## Calculated effective electron mass, minimum direct gap and effective hole mass for crystals that contain indium

Below are calculated effective electron mass, minimum direct gap and effective hole mass for 13 crystals that contain indium. Method: SCAN, program: VASP. Structures: relaxed earlier with PBEsol, then used as they were.

| crystal | electron mass (mₑ) | minimum direct gap (eV) | hole mass (mₑ) |
|---|---|---|---|
| AlInO3 (R3c) | 0.309 | 3.1 | 2.75 |
| Al3InN4 (Pm) | 0.265 | 2.6 | 0.75 |
| ZnAlInO4 (R3m) | 0.277 | 2.3 | 2.25 |
| ScGaInN3 (P3m1) | 0.401 | 2.2 | 0.65 |
| Sc5InN6 (C2/m) | 0.361 | 1.9 | 0.48 |
| AlInP2 (Pmn2_1) | 0.334 | 1.9 | 0.34 |
| AlInCdO4 (R3m) | 0.255 | 1.5 | 2.66 |
| InAlN2 (Pmn2_1) | 0.199 | 1.4 | 0.50 |
| SrIn2P2 (P6_3/mmc) | 0.099 | 0.7 | 0.15 |
| Ga2InN3 (P3m1) | 0.098 | 0.7 | 0.28 |
| InAlSb2 (Pmn2_1) | 0.132 | 0.6 | 0.11 |
| AlIn2Sb2P (I-4m2) | 0.046 | 0.5 | 0.10 |
| Al2Ga2InSb5 (Imm2) | 0.036 | 0.4 | 0.08 |

Minimum direct gap and effective hole mass tend to move together here. The crystals with a larger minimum direct gap mostly show a larger effective hole mass. This does not hold for ScGaInN3 and AlInCdO4, though: the minimum direct gap of ScGaInN3 is larger (2.2 eV compared with 1.5 eV), yet its effective hole mass is smaller than that of AlInCdO4 (0.65 mₑ compared with 2.66 mₑ). AlInP2 and InAlN2 are another exception: AlInP2 has the larger minimum direct gap (1.9 eV against 1.4 eV), yet its effective hole mass is smaller (0.34 mₑ against 0.50 mₑ). The largest minimum direct gap belongs to AlInO3 (3.1 eV), the smallest to Al2Ga2InSb5 (0.4 eV). Mean minimum direct gap: 0.5 eV for the 3 crystals that contain antimony, 1.8 eV for all others.